The table lists the minimum direct gap and ionisation energy of 14 sheets that contain bismuth, calculated with HSE06@PBE in GPAW 26.7.0. The structures had been relaxed with PBE+D3(BJ) before these calculations.

```
crystal                          form  minimum direct gap (eV)  ionisation energy (eV)
BiSbI6                   single layer                      3.1                   6.593
YBiI6                    single layer                      4.0                   7.075
Bi2S3     parallel, S over a deeper S                      1.3                   6.393
Bi5SbTe9                     2 layers                      0.8                   5.002
BiSbS2I2                 single layer                      2.6                   6.680
Bi4TeSe5                     2 layers                      0.9                   5.743
BiBr3                        2 layers                      3.7                   7.641
LiBiBr4                  single layer                      3.6                   7.540
BiClO                        3 layers                      4.2                   8.222
BiAsN2F2                 single layer                      3.3                   6.690
Bi2Se2S                      2 layers                      0.9                   5.805
LaBiS2O                  single layer                      1.3                   5.407
Bi2Te3           parallel, Te over Te                      1.3                   5.310
LiBiCl4                      2 layers                      4.1                   8.109
```

Across the table, a higher ionisation energy and a larger minimum direct gap generally occur together. Bi2Se2S runs against this trend: its ionisation energy is higher than that of Bi2Te3 (5.805 eV against 5.310 eV), yet its minimum direct gap is smaller (0.9 eV against 1.3 eV). Averaged over the 3 crystals that contain tellurium, the ionisation energy is 5.352 eV, against 6.923 eV for the rest. Of all entries, BiClO has the highest ionisation energy, at 8.222 eV, and Bi5SbTe9 the lowest ionisation energy, at 5.002 eV.